Computed mean nearest-neighbour distance and density of states near the Fermi level across films with (111) faces

Below are 7 films with (111) faces with their mean nearest-neighbour distance and density of states near the Fermi level. All values were calculated in VASP at the PBEsol level.

```
crystal,crystal structure,film,mean nearest-neighbour distance (Å),DOS within 0.2 eV of the Fermi level (states/eV per atom)
Cu(111),fcc,22.6 Å,2.5154,0.3
Cu3Pt(111),Cu3Au type,10.6 Å,2.5702,0.4
AlGaNi6(111),–,"8 Å, Al at the surface",2.4535,1.0
Rb2WCl6(111),Fm-3m,22.7 Å,2.6032,1.2
Al3Rh(111),Cu3Au type,8.9 Å,2.6274,0.4
Ni2Ag3Pt3(111),–,"9 Å, Pt at the surface",2.6571,1.2
Ni(111),fcc,18.0 Å,2.4378,1.7
```

Between the density of states near the Fermi level and the mean nearest-neighbour distance there is no clear connection in this set. The largest mean nearest-neighbour distance in the table is that of Ni2Ag3Pt3(111) (2.6571 Å), the smallest that of Ni(111) (2.4378 Å).